For 13 films that contain calcium, the table reports the mean nearest-neighbour distance and surface energy, computed at the MACE-MPA-0 level in MACE.

| crystal | crystal structure | film | mean nearest-neighbour distance (Å) | surface energy (J/m²) |
|---|---|---|---|---|
| CaEu(11-20) | WC type | 5.8 Å | 3.90 | 0.41 |
| CaAg(001) | Cmcm | 9.1 Å | 3.02 | 0.59 |
| CaBr2(001) | rutile | 6.6 Å | 2.81 | 0.36 |
| Ca4P2O(100) | I4/mmm | 8.9 Å | 2.55 | 0.76 |
| CaMnSi(100) | P4/nmm | 7.8 Å | 2.51 | 1.03 |
| Ca3AsN(001) | Pnma | 10.0 Å | 2.48 | 0.77 |
| CaZrCo4Si4(010) | C2/m | 7.6 Å | 2.35 | 1.95 |
| SrCaO2(11-20) | P-6m2 | 8.5 Å | 2.34 | 1.09 |
| Ca2SnO4(010) | Pbam | 4.8 Å | 2.13 | 1.29 |
| CaLiN(010) | Pnma | 5.4 Å | 2.08 | 1.06 |
| CaSb2O6(11-20) | P-31m | 8.0 Å | 2.02 | 1.28 |
| CaLi2GeO4(100) | I-42m | 12.8 Å | 1.90 | 0.99 |
| CaPbB4C4(100) | I422 | 5.4 Å | 1.71 | 2.15 |

The surface energy ranges from 0.36 J/m² for CaBr2(001) to 2.15 J/m² for CaPbB4C4(100). In general, a higher surface energy is accompanied by a smaller mean nearest-neighbour distance, with some exceptions. One case that departs from this is CaZrCo4Si4(010), whose surface energy of 1.95 J/m² exceeds the 0.99 J/m² of CaLi2GeO4(100), while its mean nearest-neighbour distance of 2.35 Å is larger than the 1.90 Å of CaLi2GeO4(100).